We calculate band gap, surface energy and mean nearest-neighbour distance for 16 films that contain iodine with PBEsol, using GPAW, and list them below.

| crystal | crystal structure | film | band gap (eV) | surface energy (J/m²) | mean nearest-neighbour distance (Å) |
|---|---|---|---|---|---|
| BaSrPI(11-20) | R3m | 4.6 Å | 1.4 | 0.504 | 2.9687 |
| CsI3(010) | Pnma | 10.2 Å | 1.8 | 0.064 | 3.1291 |
| CsI(001) | rock salt | 11.4 Å | 3.9 | 0.076 | 3.7950 |
| Cs2GeI6(111) | Fm-3m | 13.1 Å | 0.0 | 0.066 | 3.0202 |
| In2IBr(010) | Amm2 | 11.6 Å | 1.2 | 0.182 | 3.0197 |
| YTi2S4I(101) | P4/mmm | 8.3 Å | 0.0 | 0.116 | 2.4118 |
| CsBaI3(010) | Pnma | 10.5 Å | 3.6 | 0.192 | 3.4196 |
| CsRbSiI5Br(010) | Imm2 | 7.9 Å | 0.7 | 0.083 | 2.8409 |
| BaZrPI(11-20) | R3m | 4.1 Å | 0.0 | 0.668 | 2.7505 |
| BaI2(001) | Pnma | 10.6 Å | 3.9 | 0.176 | 3.4242 |
| KNaI2(11-20) | R-3m | 7.1 Å | 3.2 | 0.202 | 3.2094 |
| CuI(10-10) | wurtzite | 14.5 Å | 1.4 | 0.156 | 2.5474 |
| Cs2NaScI6(110) | Fm-3m | 8.4 Å | 2.5 | 0.115 | 3.0786 |
| KI(001) | rock salt | 14.0 Å | 4.0 | 0.096 | 3.4786 |
| MgZnPI(11-20) | P3m1 | 6.4 Å | 1.6 | 0.373 | 2.4018 |
| Tl3IBr2(11-20) | P-6m2 | 4.5 Å | 2.6 | 0.115 | 3.0827 |

Crystals with a larger mean nearest-neighbour distance tend to have a larger band gap as well. Compare Cs2GeI6(111) with MgZnPI(11-20): the mean nearest-neighbour distance of Cs2GeI6(111) is larger at 3.0202 Å (against 2.4018 Å), but its band gap of 0.0 eV is smaller than the 1.6 eV of MgZnPI(11-20).